The table lists minimum direct gap and formation energy for 6 crystals that contain bromine. All values were calculated with PBE in VASP.

| crystal | structure | minimum direct gap (eV) | formation energy (eV/atom) |
|---|---|---|---|
| Ag2IBr | P4/nmm | 2.3 | -0.330 |
| NaAgBrCl | R3m | 2.3 | -1.069 |
| Li2CuBr2Cl | P3m1 | 1.8 | -1.164 |
| K2PbBr6 | P4/mnc | 0.7 | -1.144 |
| RbPb2PBr2 | P-6m2 | 0.3 | -0.810 |
| K2Na2PBr | P4mm | 0.2 | -0.758 |

No clear trend links the minimum direct gap to the formation energy here.